Using VASP 6.6.1 at the LDA level, I obtained the work function and density of states near the Fermi level of 6 films that contain tellurium, as listed below. I took the crystal structures from earlier relaxations with r2SCAN.

```
crystal         crystal structure    film  work function (eV)  DOS within 0.2 eV of the Fermi level (states/eV per atom)
Sb3Te2(10-11)                R-3m  10.9 Å                 5.0                                                        0.3
La2BiTe(110)             I4_1/amd   9.2 Å                 3.4                                                        0.7
Cu2SnTe3(010)                Imm2  19.3 Å                 4.8                                                        0.1
ReMoTe2S2(110)               Imm2   5.0 Å                 4.9                                                        0.3
Ag4TeSe5(110)                I4/m  18.5 Å                 5.2                                                        0.5
PdTe(10-10)             NiAs type  14.4 Å                 5.1                                                        0.5
```

The density of states near the Fermi level is highest for La2BiTe(110), with 0.7 states/eV per atom, and lowest for Cu2SnTe3(010), with 0.1 states/eV per atom. I looked for a connection between the density of states near the Fermi level and the work function but see none that is clear.